For 8 crystals of three elements, I calculated band gaps with LC-ωPBE in VASP, and the table collects them. The crystal structures had been relaxed with r2SCAN before these calculations. Mean atomic mass in the table comes from the formula, not from the calculations.

| crystal | structure | mean atomic mass (u) | band gap (eV) |
|---|---|---|---|
| Cd2TeS | R3m | 96 | 5.355 |
| ZrSiO4 | I4_1/amd | 31 | 12.260 |
| ZnHg3Te4 | P-43m | 147 | 4.728 |
| Ba3MgO4 | Pm-3m | 63 | 6.836 |
| ZnGa2O4 | spinel | 38 | 9.879 |
| Mg2TeS | R-3m | 52 | 5.681 |
| MgAl2Se4 | I-42m | 56 | 7.882 |
| ZnSnP2 | P-4m2 | 62 | 5.747 |

Mostly, the crystals with a higher mean atomic mass show a smaller band gap. Compare Ba3MgO4 with Mg2TeS: Ba3MgO4 has the higher mean atomic mass, 63 u against 52 u, while its band gap of 6.836 eV is larger than the 5.681 eV of Mg2TeS.